A comparison of density and mean nearest-neighbour distance in crystals that contain phosphorus

In the following table, 10 crystals that contain phosphorus are compared by their density and mean nearest-neighbour distance. These values come from calculations with GFN1-xTB in tblite. It should be said that the mean atomic mass is taken from the formula and not from the calculations.

| crystal | structure | density (g/cm³) | mean nearest-neighbour distance (Å) | mean atomic mass (u) |
|---|---|---|---|---|
| Al3Ga2InAsP5 | Cm | 3.483 | 2.413 | 47.08 |
| In4SbP3 | Amm2 | 4.957 | 2.606 | 84.25 |
| AlIn3AsP3 | P3m1 | 4.417 | 2.512 | 67.41 |
| InP | P4_2/mnm | 4.273 | 2.591 | 72.90 |
| InB3P4 | R3m | 3.648 | 2.031 | 33.89 |
| Ga3InP4 | Amm2 | 4.013 | 2.443 | 55.99 |
| AlGa3As2P2 | Amm2 | 4.096 | 2.424 | 55.99 |
| GaB5P3N3 | P3m1 | 3.502 | 1.765 | 21.56 |
| Ga3AsP2 | C222_1 | 4.177 | 2.451 | 57.67 |
| Al8AsP7 | R3m | 2.452 | 2.401 | 31.72 |

There is a general tendency for the mean atomic mass and the mean nearest-neighbour distance to rise together, so a higher mean atomic mass usually comes with a larger mean nearest-neighbour distance. InB3P4 departs from this tendency: its mean atomic mass is higher than that of Al8AsP7 (33.89 u against 31.72 u), yet its mean nearest-neighbour distance is smaller (2.031 Å against 2.401 Å). In4SbP3 has the largest mean nearest-neighbour distance in the table (2.606 Å), while the smallest mean nearest-neighbour distance belongs to GaB5P3N3 (1.765 Å).